The minimum direct gaps of crystals that contain tungsten from calculations

Below, the table shows the minimum direct gaps of 14 crystals that contain tungsten, as we calculate them with r2SCAN in VASP. Before these calculations, we relax the crystal structures with PBEsol. We do not calculate the mean atomic mass. We take it from the formula of each crystal.

| crystal | minimum direct gap (eV) | mean atomic mass (u) |
|---|---|---|
| Sr2MgWS6 (I4/m) | 0.6 | 57.57 |
| Ba2CaWS6 (I4/m) | 0.7 | 69.09 |
| LiLaW2O8 (I-4) | 4.5 | 53.46 |
| WO3 (P4/nmm) | 0.8 | 57.96 |
| CdHgW2O8 (P2) | 2.8 | 67.39 |
| HfTiW2O10 (Pmm2) | 0.7 | 53.86 |
| ZrHfW2N4O4 (Cm) | 1.8 | 63.12 |
| WTeO6 (P4/mbm) | 1.1 | 50.93 |
| WO3 (Imma) | 1.0 | 57.96 |
| HfW2SnN4O4 (Cm) | 2.0 | 65.41 |
| WS3 (P4/mbm) | 1.5 | 70.00 |
| TiWO5 (Pmm2) | 0.6 | 44.53 |
| WSnO5 (Amm2) | 0.7 | 54.65 |
| ZnCdW2O8 (P2) | 3.3 | 56.12 |

Sorting the crystals by minimum direct gap does not bring the mean atomic mass into any clear order. These calculations cannot tell whether every crystal here can actually be made. Some exist only on paper.